### Calculated density and volume per atom of crystals that contain oxygen

We calculated the density and volume per atom of 16 crystals that contain oxygen with PET-OMat-S as implemented in UPET, and the values are collected in the table. The mean atomic mass column was determined from the composition alone and did not depend on the calculations.

| crystal | structure | density (g/cm³) | volume per atom (Å³) | mean atomic mass (u) |
|---|---|---|---|---|
| Cr3GeO8 | Pmmm | 4.975 | 9.9 | 29.72 |
| GeFe2O4 | spinel | 5.328 | 11.1 | 35.47 |
| Mg2ZnO3 | P-3m1 | 4.560 | 9.8 | 27.00 |
| Bi2SO2 | Pnnm | 8.681 | 18.4 | 96.40 |
| Ca2LaTaO6 | I4/m | 5.570 | 14.8 | 49.60 |
| Ta3NbO10 | Amm2 | 5.311 | 17.8 | 56.84 |
| TiGeO4 | P-42_1m | 4.984 | 10.2 | 30.75 |
| CaFe4O8 | R-3m | 4.133 | 12.1 | 30.11 |
| Ag3PO4 | C2/c | 6.006 | 14.5 | 52.32 |
| ZrTi2N2O | I4mm | 5.965 | 10.7 | 38.50 |
| Hf3WO8 | Cmmm | 9.268 | 12.7 | 70.61 |
| WSiSnO6 | R3 | 5.851 | 13.5 | 47.40 |
| ZrCrO3 | Pnma | 5.103 | 12.4 | 38.24 |
| TlCuO2 | P6_3/mmc | 7.770 | 16.0 | 74.98 |
| Y3CrO6 | P-62m | 4.002 | 17.2 | 41.47 |
| MnAgO2 | P6_3/mmc | 6.218 | 13.0 | 48.70 |

A tendency was seen for the mean atomic mass to be higher in crystals with a larger volume per atom. Compared with Hf3WO8, Y3CrO6 had a larger volume per atom (17.2 Å³ against 12.7 Å³) but a lower mean atomic mass (41.47 u against 70.61 u), contrary to the trend.

Averaged over the 3 crystals that contain germanium, the volume per atom was 10.4 Å³, whereas the average over the rest was 14.1 Å³. With 18.4 Å³, Bi2SO2 showed the largest volume per atom of all entries. At the other end, the volume per atom of Mg2ZnO3 was 9.8 Å³. Calculations of this kind do not show whether all of these crystals can be made, and some of them exist only on paper.